For 9 crystals that contain oxygen, the following table gives the effective electron mass and minimum direct gap as calculated with mBJ in VASP 6.6.1. The atomic positions and cell shapes were relaxed in advance, using PBE. Keep in mind that the mean atomic mass column is taken from the formula, not from the calculations.

```
crystal             electron mass (mₑ)  mean atomic mass (u)  minimum direct gap (eV)
BaSrHf2O6 (P4/mmm)                0.57                 67.79                     5.46
LaLuNb2O8 (I-4)                   4.01                 52.31                     4.83
Sc2ZrPbO6 (P4/mmm)                0.46                 48.43                     1.82
Zr2HfSiO8 (Pmm2)                  0.52                 43.08                     3.05
Na3IO (Pm-3m)                     0.40                 42.37                     3.79
CdTiO3 (R-3)                      2.82                 41.65                     4.19
MgZn2CdO4 (Pm)                    0.45                 41.43                     2.47
Mg3Zn4CdO8 (Pm)                   0.39                 35.93                     2.98
Zn2Al3GaO8 (Cm)                   0.39                 29.24                     3.76
```

On the whole, crystals with a larger effective electron mass also have a higher mean atomic mass, though not every pair follows this. CdTiO3 goes against this: its effective electron mass is larger than that of Sc2ZrPbO6 (2.82 mₑ against 0.46 mₑ), yet its mean atomic mass is lower (41.65 u against 48.43 u).